For 15 single layers that contain sulfur, band gap, ionisation energy and electron affinity were calculated with HSE06 in VASP 6.6.1, and the table gives the results. All calculations use structures relaxed with PBEsol.

| crystal | band gap (eV) | ionisation energy (eV) | electron affinity (eV) |
|---|---|---|---|
| ZnGa2S4 | 2.4 | 5.85 | 3.435 |
| Sn4S3O | 2.2 | 5.31 | 3.073 |
| ZrS2 | 1.9 | 6.94 | 5.030 |
| ZrPtSn2S8 | 1.9 | 7.03 | 5.163 |
| GeS | 1.8 | 4.78 | 2.941 |
| ZrHf2SeS5 | 1.8 | 6.72 | 4.915 |
| NbReW2S8 | 1.6 | 5.91 | 4.287 |
| CrGaS2I2 | 1.6 | 6.26 | 4.677 |
| PtSnSe2S2 | 1.6 | 6.01 | 4.456 |
| Zr3Se2S4 | 1.4 | 6.44 | 4.991 |
| NbSI2 | 1.3 | 5.87 | 4.576 |
| Hf2SnSe3S3 | 1.3 | 6.45 | 5.180 |
| Zr2Sn2SeS7 | 1.0 | 7.08 | 6.046 |
| Ge4Te3S | 0.9 | 4.22 | 3.308 |
| Zr8Te3SeS12 | 0.5 | 5.50 | 4.967 |

At the ends of the electron affinity range stand GeS, with 2.941 eV, and Zr2Sn2SeS7, with 6.046 eV. As a rule, though not in every case, the crystals with a larger electron affinity also have a higher ionisation energy.

The tendency fails for Zr8Te3SeS12 and PtSnSe2S2: electron affinity 4.967 eV against 4.456 eV, ionisation energy 5.50 eV against 6.01 eV. The crystal with the larger electron affinity, Zr8Te3SeS12, has the lower ionisation energy. ZrS2 and Zr8Te3SeS12 have nearly the same electron affinity, 5.030 eV and 4.967 eV, but clearly different ionisation energies, 6.94 eV and 5.50 eV. For the 6 crystals that contain zirconium, the electron affinity averages 5.185 eV. The remaining crystals average 3.993 eV.